We calculated the mean nearest-neighbour distance, effective electron mass and band gap of 10 crystals that contain cadmium. The method was LDA, and the program was CP2K 2026.2. The mean atomic mass is given for reference. It is obtained from the formula, not from the calculations. Band gaps calculated with LDA are usually smaller than measured ones.

\begin{tabular}{lrrrr}
\hline
crystal & mean nearest-neighbour distance (Å) & electron mass (mₑ) & mean atomic mass (u) & band gap (eV) \\
\hline
ZnCd2F6 (Immm) & 2.1860 & 0.365 & 44.9 & 2.8 \\
In2CdO4 (spinel) & 2.1775 & 0.157 & 58.0 & 0.9 \\
Mg2Cd2Te2SeS (Pmm2) & 2.5915 & 0.123 & 80.0 & 1.0 \\
Mg2ZnCdTe4 (Pm) & 2.6987 & 0.119 & 92.1 & 1.4 \\
Zn3Cd3SeS5 (P3m1) & 2.3619 & 0.116 & 64.4 & 1.0 \\
MgZn2CdSe3S (Cm) & 2.4081 & 0.109 & 67.1 & 1.2 \\
ZnCd2Te3 (Imm2) & 2.6713 & 0.064 & 112.2 & 0.8 \\
Cd6Te2SeS3 (Pmm2) & 2.5893 & 0.052 & 92.1 & 0.4 \\
CdSe (wurtzite) & 2.6146 & 0.043 & 95.7 & 0.4 \\
ZnCdHgTe3 (Imm2) & 2.7100 & 0.030 & 126.9 & 0.3 \\
\hline
\end{tabular}

The band gap of ZnCd2F6 is the largest in this set, at 2.8 eV. At the other end, ZnCdHgTe3 has a band gap of 0.3 eV. There is a tendency for effective electron mass and band gap to move in the same direction. Crystals with a larger effective electron mass mostly show a larger band gap. An example against the trend is In2CdO4. Its effective electron mass of 0.157 mₑ exceeds the 0.109 mₑ of MgZn2CdSe3S. Its band gap of 0.9 eV is nonetheless smaller than that of MgZn2CdSe3S, which is 1.2 eV.